Below are calculated values of the maximum zone-centre phonon frequency without LO shift, volume per atom and minimum optical phonon frequency for 6 crystals that contain tantalum, obtained with r2SCAN in VASP.

```
crystal           structure  max. phonon at Γ, no LO shift (cm⁻¹)  volume per atom (Å³)  min. optical phonon at Γ (cm⁻¹)
ScTaPb2O6            P4/mmm                                 768.4                13.488                           -145.2
SrTaO3     cubic perovskite                                 631.5                13.167                             92.8
TaGe               P6_3/mmc                                 296.0                21.768                             43.6
TaCo3            Cu3Au type                                 276.0                11.687                            176.1
TaCo2Ru              P4/mmm                                 243.8                12.711                            143.4
TaIr                 P4/mmm                                 177.1                15.907                            123.3
```

There is a general tendency for the volume per atom to be smaller where the minimum optical phonon frequency is higher. A counterexample is TaGe, whose minimum optical phonon frequency (43.6 cm⁻¹) is higher than that of ScTaPb2O6 (-145.2 cm⁻¹) but whose volume per atom (21.768 Å³) is larger than the value for ScTaPb2O6 (13.488 Å³).

For reading the phonon table, a negative frequency is the usual way of writing an imaginary one, and it tells us that the structure is not stable in the form considered here.